This table gives volume per atom and band gap for 19 crystals that contain sodium. Calculations done in VASP at the PBEsol level. Mean atomic mass is not a calculated result. It follows from the formula.

| crystal | structure | volume per atom (Å³) | mean atomic mass (u) | band gap (eV) |
|---|---|---|---|---|
| Na8S3O | Pm-3m | 20.638 | 24.67 | 2.043 |
| Na2GaBC2 | P-6m2 | 12.446 | 25.09 | 0.000 |
| CsNa3 | P4/mmm | 50.111 | 50.47 | 0.000 |
| NaCu4S4 | P-3m1 | 16.372 | 45.05 | 0.000 |
| Na5LiSe6 | P-62m | 24.402 | 49.64 | 0.000 |
| NaAgO | P4/nmm | 14.491 | 48.95 | 0.000 |
| Na2ZnGeO4 | C222_1 | 13.542 | 31.00 | 2.602 |
| NaOs2O6 | Fd-3m | 14.348 | 55.49 | 0.000 |
| BaNaNbSnO6 | F-43m | 13.160 | 46.79 | 3.367 |
| NaGeNO | Pca2_1 | 13.038 | 31.41 | 3.037 |
| Na2BeO2 | I4/mmm | 12.822 | 17.40 | 2.385 |
| Rb3KNa4Te4 | P-43m | 40.823 | 74.82 | 1.931 |
| Na3SbTe4 | I-43m | 30.786 | 87.64 | 0.000 |
| NaLiTa2O6 | Pmm2 | 12.352 | 48.78 | 2.157 |
| NaNiO2 | R-3m | 9.733 | 28.42 | 0.000 |
| K3Na3Sb2O8 | P2 | 14.813 | 34.86 | 2.034 |
| NaAg4Sb2 | R-3m | 21.884 | 99.71 | 0.000 |
| NaLiNb2O6 | R32 | 11.227 | 31.17 | 2.314 |
| NaGa2CdPd | P4/nmm | 20.622 | 76.25 | 0.000 |

CsNa3 has the largest volume per atom in the table, 50.111 Å³. NaNiO2 has the smallest, 9.733 Å³. Sorting by mean atomic mass roughly sorts by volume per atom too. A higher mean atomic mass mostly goes with a larger volume per atom. NaLiTa2O6 and Na8S3O go against this. Mean atomic mass: 48.78 u for NaLiTa2O6, 24.67 u for Na8S3O. Volume per atom: 12.352 Å³ for NaLiTa2O6, 20.638 Å³ for Na8S3O. So NaLiTa2O6 has the higher mean atomic mass but the smaller volume per atom. Similar mean atomic mass, different volume per atom: CsNa3 (50.47 u, 50.111 Å³) and Na5LiSe6 (49.64 u, 24.402 Å³).